### Calculated minimum direct gap, electron affinity and ionisation energy of films with (010) faces

We calculated the minimum direct gap, electron affinity and ionisation energy of 10 films with (010) faces with LDA, using CP2K, and collected the results in the table. All structures had first been relaxed with a separate method, PBE.

| crystal | crystal structure | film | minimum direct gap (eV) | electron affinity (eV) | ionisation energy (eV) |
|---|---|---|---|---|---|
| La2MgTiO6(010) | P2_1/c | 11.3 Å | 2.9 | 3.142 | 6.03 |
| ScGaN2(010) | Pmmn | 6.7 Å | 1.9 | 3.083 | 4.63 |
| Na2S(010) | Pnma | 4.3 Å | 1.6 | 1.851 | 3.45 |
| GeSnN2(010) | Ima2 | 11.7 Å | 1.2 | 4.133 | 4.84 |
| AlGaInBSb4(010) | Cm | 4.3 Å | 1.2 | 4.142 | 5.24 |
| Ge5Te4S(010) | Cm | 8.3 Å | 0.9 | 4.197 | 5.04 |
| Ge5Te3SeS(010) | Cm | 6.2 Å | 0.8 | 4.423 | 5.18 |
| Si2GeC(010) | Cm | 6.9 Å | 0.4 | 4.748 | 5.06 |
| SiGe2C3(010) | Cm | 9.6 Å | 0.4 | 4.551 | 4.72 |
| AlIn2Cu3O6(010) | C2/m | 9.6 Å | 0.2 | 4.425 | 4.66 |

La2MgTiO6(010) has the largest minimum direct gap, 2.9 eV, and AlIn2Cu3O6(010) the smallest, 0.2 eV. Compare the electron affinity and minimum direct gap columns: a larger electron affinity tends to go with a smaller minimum direct gap. One pair that goes against it is La2MgTiO6(010) (electron affinity 3.142 eV, minimum direct gap 2.9 eV) and Na2S(010) (electron affinity 1.851 eV, minimum direct gap 1.6 eV). La2MgTiO6(010) has the larger electron affinity, yet its minimum direct gap is larger. Mean minimum direct gap: 0.7 eV for the 5 crystals that contain germanium, 1.6 eV for all others.